**Change in volume per atom and distance to the site's neighbours for a set of point defects in crystals that contain ruthenium**

We calculated the change in volume per atom and distance to the site's neighbours of 11 point defects in crystals that contain ruthenium with PET-OMat-S, using UPET, and collected the results in the table below.

```
crystal    crystal structure                      defect  change in volume (%)  mean distance to neighbours (Å)
RuSe2                   Pa-3  Sb-doped, cell of 24 atoms                  5.63                            2.783
ScRu               CsCl type  Zr-doped, cell of 32 atoms                  0.27                            2.766
Ru                       fcc  Rh-doped, cell of 27 atoms                  0.03                            2.708
ZrRuP                  P-62m                    16.7% As                  1.38                            2.703
Al2Ru                   Fddd  Rh-doped, cell of 24 atoms                  0.11                            2.677
Al2PtRu              Heusler                    6.25% Ga                  0.23                            2.632
Co3Rh2Ru                P3m1                    16.7% Ni                  0.03                            2.592
SrRuO3                  Imma                    16.7% Cl                 11.83                            2.392
RuMo7N8                P-3m1                    14.3% Nb                  1.24                            2.284
ZrRuPb2O6               I4mm                     16.7% N                  4.40                            2.201
Sr2HfRuO6               C2/m                     16.7% N                  1.29                            2.002
```

The largest distance to the site's neighbours in the table belongs to Sb-doped RuSe2 (2.783 Å), and the smallest to Sr2HfRuO6 with 16.7% N (2.002 Å). For this set of crystals, knowing the distance to the site's neighbours tells us little about the change in volume per atom. A good pair to compare is Sb-doped RuSe2 and Zr-doped ScRu. Their distances to the site's neighbours are close, at 2.783 Å and 2.766 Å, while their changes in volume per atom are well apart, at 5.63 % and 0.27 %. The mean distance to the site's neighbours is 2.198 Å for the group of 3 crystals that contain oxygen, against 2.643 Å outside that group.